## Calculated maximum gap near the Fermi level and outward shift of the neighbours for point defects in crystals that contain oxygen

Listed below are 15 point defects in crystals that contain oxygen with their maximum gap near the Fermi level and outward shift of the neighbours, all calculated in Quantum ESPRESSO 7.5 with PBE.

| crystal | crystal structure | defect | max. gap near the Fermi level (eV) | mean outward shift of neighbours (Å) |
|---|---|---|---|---|
| LaAlO3 | I4/mcm | O vacancy (site 2 of 2), cell of 39 atoms | 2.17 | 0.00 |
| Cs2SrV4O12 | P4/mmm | V vacancy, cell of 37 atoms | 1.23 | -0.10 |
| Al2O3 | C2/m | O vacancy (site 2 of 3), cell of 29 atoms | 3.52 | -0.07 |
| PbSbBrO2 | I4mm | Pb-on-Sb antisite, cell of 25 atoms | 2.13 | 0.25 |
| GeSn3O8 | Immm | Ge-on-Sn antisite (site 2 of 2), cell of 24 atoms | 0.21 | -0.10 |
| Au2O3 | Fdd2 | O vacancy (2-fold site), cell of 29 atoms | 0.58 | -0.18 |
| BiFeO3 | R3c | Bi-on-Fe antisite, cell of 30 atoms | 0.49 | 0.24 |
| ZrHf3O8 | P2/m | Zr-on-Hf antisite (site 2 of 2), cell of 24 atoms | 3.70 | 0.01 |
| Hf2TiGeO8 | Cm | O vacancy (site 3 of 8), cell of 35 atoms | 1.87 | 0.07 |
| HfTiO4 | Pc | O vacancy (site 2 of 4), cell of 23 atoms | 2.61 | 0.00 |
| YAuO2 | P6_3/mmc | O vacancy, −1.5% biaxial strain in the (0001) plane, cell of 31 atoms | 2.55 | -0.18 |
| K3Nb3B2O12 | P-62m | Nb-on-K antisite, cell of 40 atoms | 2.51 | -0.15 |
| In2Si2O7 | C2/m | O vacancy (site 1 of 3), cell of 32 atoms | 2.34 | 0.06 |
| HfO2 | I4_1/amd | O vacancy, cell of 29 atoms | 2.96 | -0.01 |
| LaYAl2O6 | R32 | Al-on-La antisite, cell of 40 atoms | 4.17 | -0.50 |

The largest outward shift of the neighbours is found for the Pb-on-Sb antisite in PbSbBrO2 and the smallest for the Al-on-La antisite in LaYAl2O6, with 0.25 Å and -0.50 Å. No clear link between the maximum gap near the Fermi level and the outward shift of the neighbours appears in these data.